Minimum direct gaps of crystals that contain oxygen: calculated values

The table below gives the minimum direct gaps of 9 crystals that contain oxygen, calculated with AM05 in Quantum ESPRESSO. The calculations used crystal structures that had previously been relaxed with PBEsol. The mean atomic mass follows from the formula alone and was not calculated.

```
crystal,structure,mean atomic mass (u),minimum direct gap (eV)
Au2O3,Fdd2,88.39,1.20
BiO2,C2/c,80.33,1.25
HfSO,P2_13,75.52,3.55
HfO2,P4_2/nmc,70.16,4.76
HfWO5,I4mm,63.19,1.53
SnO2,rutile,50.24,0.86
Zr4HfO10,R-3m,46.89,3.77
ScInO3,C2/m,41.55,2.98
ZnO,zinc blende,40.69,0.63
```

At 4.76 eV, the minimum direct gap of HfO2 is the largest in the table. That of ZnO, at 0.63 eV, is the smallest. There is no evident connection between the mean atomic mass and the minimum direct gap among these crystals. Taking separately the 4 crystals that contain hafnium, I find a mean minimum direct gap of 3.40 eV, compared with 1.38 eV for the other crystals.